This file holds band gap and mean nearest-neighbour distance for 11 films that contain indium. The values come from PBE calculations run in VASP 6.6.1.

```
crystal          crystal structure    film  band gap (eV)  mean nearest-neighbour distance (Å)
MgIn3(111)              Cu3Au type   5.4 Å           0.00                                 3.22
Li3In(110)                   Fm-3m   9.4 Å           0.00                                 2.83
In5Sb4As(100)                I-4m2   4.7 Å           0.80                                 2.78
GaIn3Sb4(010)                   Cm   4.6 Å           1.00                                 2.75
In4NiAg(100)                  I422  13.6 Å           0.00                                 2.74
InAuSb2(11-20)                 R3m   6.8 Å           0.20                                 2.72
InS(010)                      Pnnm   5.3 Å           0.00                                 2.66
GaIn4As3P2(100)               Imm2   4.2 Å           1.29                                 2.52
GaIn2AsP2(010)                Imm2   8.3 Å           0.95                                 2.50
CuInS2(110)                  I-42d   7.9 Å           0.69                                 2.32
ScInN2(11-20)                 R-3m   4.9 Å           0.00                                 2.21
```

- The mean nearest-neighbour distance is largest for MgIn3(111) and smallest for ScInN2(11-20). The values are 3.22 Å and 2.21 Å.
- Knowing the mean nearest-neighbour distance of a crystal here does not help predict its band gap.
- GaIn3Sb4(010) and InAuSb2(11-20) are close in mean nearest-neighbour distance, with 2.75 Å and 2.72 Å. Still, their values of band gap are far apart, 1.00 eV and 0.20 eV.